### Crystals of three elements: band gaps

For 7 crystals of three elements, we calculated the band gaps with PBE0 in the unnamed plane-wave code, and the results are listed in the table. Before these calculations, the structures had been relaxed with PBE+D3(BJ), which is not the method used for the values here. Unlike the other columns, the mean atomic mass needs no calculation, since the formula alone fixes it.

```
crystal,mean atomic mass (u),band gap (eV)
CrMoO6 (Pm),30.49,4.094
V2Mo2O11 (R-3m),31.32,2.436
SiSnS4 (P-4m2),45.84,3.070
WMoO4 (P-3m1),57.30,1.601
LuYCl6 (C2),59.57,6.811
In2SeS (R3m),85.17,1.774
ZnHgI4 (P-4m2),128.93,3.172
```

The band gap runs from 1.601 eV for WMoO4 up to 6.811 eV for LuYCl6. If you look for a link between band gap and mean atomic mass in these data, you will not find a clear one.